### Calculated maximum shift of a host atom and defect formation energy for phosphorus interstitials

The following 13 phosphorus interstitials were calculated with PET-OMat-S. The program was UPET. The table shows their maximum shift of a host atom and defect formation energy.

| crystal | crystal structure | defect | max. shift of a host atom (Å) | defect formation energy (eV) |
|---|---|---|---|---|
| Al2BP3 | I-4m2 | P interstitial, cell of 31 atoms | 0.94 | 0.492 |
| SrLa2P2Cl2 | Cc | P interstitial, cell of 29 atoms | 0.44 | 1.188 |
| Ga4P3N | P-4m2 | P interstitial, cell of 33 atoms | 0.89 | 1.242 |
| MnPt5P | P4/mmm | P interstitial, cell of 29 atoms | 0.29 | 1.611 |
| In3SbP2 | P3m1 | P interstitial, +2% biaxial strain in the (0001) plane, cell of 25 atoms | 2.19 | 1.724 |
| In2AsP | R3m | P interstitial, cell of 29 atoms | 1.15 | 2.278 |
| InP3 | R-3m | P interstitial, cell of 33 atoms | 0.84 | 2.347 |
| Hf2Ti2P3 | R3 | P interstitial, cell of 29 atoms | 0.96 | 2.744 |
| GaAlP2 | P-4m2 | P interstitial, cell of 33 atoms | 1.13 | 3.085 |
| Ga4AsP3 | P-4m2 | P interstitial, cell of 33 atoms | 0.76 | 3.120 |
| GaP | R-3m | P interstitial, cell of 29 atoms | 0.92 | 3.301 |
| AlP | wurtzite | P interstitial, cell of 37 atoms | 1.21 | 4.269 |
| WP2 | C2/m | P interstitial, cell of 37 atoms | 0.90 | 4.651 |

No clear connection between the defect formation energy and the maximum shift of a host atom can be seen here.